# Films that contain rhodium: surface energy, density of states near the Fermi level, mean nearest-neighbour distance and work function

The surface energy, density of states near the Fermi level, mean nearest-neighbour distance and work function shown here for 9 films that contain rhodium are calculated values. VASP 6.6.1 was used, with r2SCAN as the method.

```
crystal        crystal structure    film  surface energy (J/m²)  DOS within 0.2 eV of the Fermi level (states/eV per atom)  mean nearest-neighbour distance (Å)  work function (eV)
RhRu2(001)                  C2/m   6.1 Å                  2.641                                                        1.3                                2.600                 4.8
RhPb(10-10)               P6/mmm  16.4 Å                  1.094                                                        0.5                                2.753                 4.1
NbRh(110)                 P4/mmm   6.0 Å                  2.573                                                        1.0                                2.729                 4.4
RhB(10-10)             NiAs type   5.8 Å                  2.541                                                        0.2                                2.048                 4.4
RhPb2(101)                I4/mcm   6.6 Å                  0.602                                                        0.5                                2.756                 4.0
RhTe2(001)                  Pa-3   6.4 Å                  0.520                                                        0.9                                2.631                 4.7
BaRh2As2(101)             I4/mmm   3.8 Å                  0.998                                                        1.1                                2.557                 4.3
RhW(100)                    Pmma   6.6 Å                  2.736                                                        0.9                                2.655                 5.0
RhRu(001)                   C2/m   4.1 Å                  2.671                                                        1.4                                2.558                 5.0
```

Among the listed crystals, the surface energy is highest for RhW(100), at 2.736 J/m², and lowest for RhTe2(001), at 0.520 J/m². When the crystals are compared by work function, those with the larger values are mostly found to have a higher surface energy too. An exception is found for RhTe2(001) and RhPb(10-10): the work function of RhTe2(001) is larger (4.7 eV against 4.1 eV), yet its surface energy is lower (0.520 J/m² against 1.094 J/m²).